Worked example: the defect formation energy and maximum shift of a host atom of point defects in crystals that contain sulfur

Here we look at 13 point defects in crystals that contain sulfur. Their defect formation energy and maximum shift of a host atom, as listed below, are results of calculations with PET-MAD-S 1.6, performed in UPET 0.3.1.

```
crystal	crystal structure	defect	defect formation energy (eV)	max. shift of a host atom (Å)
Rb2Li2SeS	P2_1/m	Se interstitial, cell of 25 atoms	0.96	1.3
Sn4SeS7	R3m	S interstitial, cell of 25 atoms	1.51	1.2
ZnCd6S7	Cm	S interstitial, cell of 29 atoms	1.42	1.1
SiGeS4	I-4	Si-on-S antisite, cell of 30 atoms	3.25	0.7
LiSbS3	R3c	S interstitial, cell of 31 atoms	-0.12	0.6
Sn2Pb3SeS4	Cm	Sn-on-Pb antisite (site 3 of 3), cell of 30 atoms	0.52	0.2
NbPS	Immm	S-on-Nb antisite, cell of 30 atoms	4.66	0.2
Zr2Ge2SeS	P4mm	Ge-on-Zr antisite (next to 4 Ge, 4 S and 1 Se), cell of 24 atoms	4.41	0.1
PbS	rock salt	Pb-on-S antisite, cell of 32 atoms	1.68	0.1
Ge4Se7S	C2	S-on-Se antisite (site 3 of 4), cell of 36 atoms	-0.16	0.1
Pt3Se5S	–	Pt-on-Se antisite (site 3 of 5), sheet, cell of 27 atoms	2.47	0.0
GeSeS	–	Se-on-S antisite, sheet, cell of 48 atoms	0.16	0.0
Hf3Se2S4	–	S-on-Se antisite (site 1 of 2), sheet, cell of 27 atoms	-0.45	0.0
```

If we compare maximum shift of a host atom and defect formation energy, no consistent pattern emerges in this set. We treat only neutral defects, and we compute their energies for atoms exchanged with the pure elements.